# Calculated distance to the site's neighbours and change in volume per atom of point defects in crystals that contain germanium

The table below lists the distance to the site's neighbours and change in volume per atom of 10 point defects in crystals that contain germanium, all calculated with SevenNet-0 in SevenNet.

```
crystal,crystal structure,defect,mean distance to neighbours (Å),change in volume (%)
SiGeO4,I-4,"Al-doped, cell of 30 atoms",1.752,3.88
Zn2GeSnAs4,I-4,"In-doped, cell of 40 atoms",2.650,-0.09
Si2Ge3Sn,P3m1,"Bi-doped, cell of 24 atoms",2.710,3.42
Ge,diamond,12.5% Al,2.509,0.51
Si2GeN4,R3m,"In-doped, cell of 28 atoms",2.153,5.70
SiGe,Cm,"8.33% As, −1% biaxial strain in the (10-10) plane",2.460,0.13
Si6Ge5Sn,Cm,"Bi-doped, cell of 24 atoms",2.721,3.28
Co3NiSiGe,Pm,16.7% Pd,2.666,4.98
SiGe5,P3m1,"P-doped, cell of 36 atoms",2.443,-0.07
SiGe2Pb,R3m,25% Ga,2.537,-4.86
```

Bi-doped Si6Ge5Sn comes out with the largest distance to the site's neighbours in the table, 2.721 Å, whilst Al-doped SiGeO4 has the smallest distance to the site's neighbours, 1.752 Å. For these crystals, the distance to the site's neighbours and the change in volume per atom seem to vary independently of each other. Ge with 12.5% Al and SiGe2Pb with 25% Ga have almost the same distance to the site's neighbours (2.509 Å and 2.537 Å), but their change in volume per atom differs clearly, at 0.51 % and -4.86 %.